The following table reports the lattice parameter b, lattice parameter a, effective electron mass and effective hole mass of 8 crystals of space group P1 that contain nitrogen. All values were computed at the r2SCAN level with VASP 6.6.1. It should be kept in mind that not all of these crystals are necessarily synthesisable. The calculations do not address this, and some of the structures are purely hypothetical.

| crystal | b (Å) | a (Å) | electron mass (mₑ) | hole mass (mₑ) |
|---|---|---|---|---|
| Y2Sc4AlGaN8 | 6.359 | 5.502 | 0.3 | 0.5 |
| ZrZn4SiGeSnN8 | 5.646 | 5.285 | 0.3 | 0.7 |
| Cd4Si3GeN8 | 5.442 | 5.301 | 0.3 | 1.1 |
| ZnCd5W2N8 | 5.987 | 5.692 | 0.7 | 1.3 |
| MgZnSiGeN4 | 5.363 | 5.087 | 0.3 | 1.4 |
| Mg4Si3GeN8 | 5.325 | 5.027 | 0.3 | 1.6 |
| Zn4PC4N7 | 6.711 | 5.408 | 1.3 | 1.8 |
| ZrTiSi2N4O2 | 5.538 | 5.271 | 2.6 | 2.1 |

The lattice parameter a is largest for ZnCd5W2N8 (5.692 Å) and smallest for Mg4Si3GeN8 (5.027 Å). The data suggest that the lattice parameter b is generally larger in crystals whose lattice parameter a is larger. Not all crystals follow this pattern. The lattice parameter a is larger for ZnCd5W2N8 (5.692 Å) than for Zn4PC4N7 (5.408 Å), whereas the lattice parameter b of ZnCd5W2N8 (5.987 Å) is smaller than that of Zn4PC4N7 (6.711 Å). The mean lattice parameter a is 5.194 Å for the 5 crystals that contain silicon and 5.534 Å for the rest of the set.